Listed are 12 crystals of space group P4mm together with their elastic constant C13 and density. The values were calculated in SevenNet 0.13.0 with SevenNet-0.

```
crystal       C13 (GPa)  density (g/cm³)
TiNbCu2          152.29            7.564
Al2CuPtRu2       218.42           10.486
Mn2Fe2Co3Pt7      59.24           15.206
ScTaMnCo         156.68            9.803
Co2Ni3Cu3        155.19            9.017
MnFeCo2          350.10            9.115
SmB5P             26.29            4.819
MnFeNiPd          74.55            8.783
Fe2Co3Ni2Pt7     166.91           15.518
Nb2Al5Cu2Rh5     152.21            8.123
TaCuW2           204.54           16.418
Li2Cu4BiAsO8      44.72            5.697
```

In general, a higher elastic constant C13 goes together with a higher density in this set, although the relation is not strict. One departure from this pattern concerns Co2Ni3Cu3 and Mn2Fe2Co3Pt7. The elastic constant C13 of Co2Ni3Cu3 is higher (155.19 GPa against 59.24 GPa), while its density is lower (9.017 g/cm³ against 15.206 g/cm³). For the subset of 3 crystals that contain platinum, the average density amounts to 13.737 g/cm³, whereas the other crystals give an average of 8.815 g/cm³.